# Computed outward shift of the neighbours and maximum gap near the Fermi level for tellurium vacancies

The table below gives outward shift of the neighbours and maximum gap near the Fermi level for 11 tellurium vacancies. All values were obtained from PBEsol calculations carried out in the unnamed plane-wave code.

```
crystal     crystal structure                                              defect  mean outward shift of neighbours (Å)  max. gap near the Fermi level (eV)
MgZn2Te3                   Cm          Te vacancy (site 1 of 6), cell of 35 atoms                                   0.0                                1.40
MgZn5Te3S3                 Pm          Te vacancy (site 2 of 3), cell of 23 atoms                                  -0.1                                1.14
Ga2CdTe4                  I-4                        Te vacancy, cell of 34 atoms                                  -0.2                                0.85
Mo5Te2Se8                   –   Te vacancy (site 2 of 2), sheet, cell of 29 atoms                                   0.0                                0.80
CsGdCdTe3                Cmcm          Te vacancy (3-fold site), cell of 35 atoms                                  -0.2                                0.54
GaInTe2                     –  Te vacancy (next to 3 Ga), sheet, cell of 35 atoms                                  -0.3                                0.49
Hg4TeS3                 P-43m                        Te vacancy, cell of 31 atoms                                  -0.5                                0.40
Cd3Hg3Te5S                 Cm          Te vacancy (site 3 of 5), cell of 35 atoms                                  -0.1                                0.37
HgCdTe2                    Cm          Te vacancy (site 6 of 6), cell of 35 atoms                                  -0.2                                0.37
ZnHg2Te3                   Cm          Te vacancy (site 3 of 6), cell of 23 atoms                                  -0.1                                0.25
AgInTe2                 P-4m2                        Te vacancy, cell of 31 atoms                                   0.0                                0.20
```

Sorting the crystals by maximum gap near the Fermi level does not bring any clear order into their outward shifts of the neighbours. A mean maximum gap near the Fermi level of 0.93 eV is found for the 3 crystals that contain zinc, compared with 0.50 eV for the rest. The values of the maximum gap near the Fermi level span a range between the Te vacancy in AgInTe2, at 0.20 eV, and the Te vacancy in MgZn2Te3, at 1.40 eV.